Change in volume per atom and distance to the site's neighbours of point defects in crystals that contain ruthenium

Below are 10 point defects in crystals that contain ruthenium. We calculated their change in volume per atom and distance to the site's neighbours with MACE-MPA-0, using MACE.

```
crystal,crystal structure,defect,change in volume (%),mean distance to neighbours (Å)
Ti2NbAlRu4,R-3m,"Pb-doped, cell of 32 atoms",1.54,2.90
LaRu2P2,I4/mmm,"Se-doped, cell of 25 atoms",1.18,2.49
AgIrRu2,Pmmm,12.5% Pd,0.84,2.79
Nb4AlRuC2,P-3m1,25% B,0.66,2.24
Ta3Ru,P4/mmm,"Ag-doped, cell of 32 atoms",0.49,2.83
Ti2Al2RhRu3,P4/mmm,"Pd-doped, cell of 32 atoms",0.41,2.86
RuSi,P2_13,25% Ir,0.06,2.71
Sr2HfRuO6,C2/m,"Ag-doped, cell of 40 atoms",-0.67,2.92
ScRu2,P6_3/mmc,8.33% Ti,-0.69,3.04
PtRu5,Pmmn,10% Ni,-1.31,2.68
```

The distance to the site's neighbours spans from 2.24 Å for Nb4AlRuC2 with 25% B to 3.04 Å for ScRu2 with 8.33% Ti. In this table, distance to the site's neighbours and change in volume per atom show no clear relation. Similar distance to the site's neighbours does not mean similar change in volume per atom. RuSi with 25% Ir has 2.71 Å and PtRu5 with 10% Ni has 2.68 Å. But the change in volume per atom is 0.06 % for RuSi with 25% Ir and −1.31 % for PtRu5 with 10% Ni.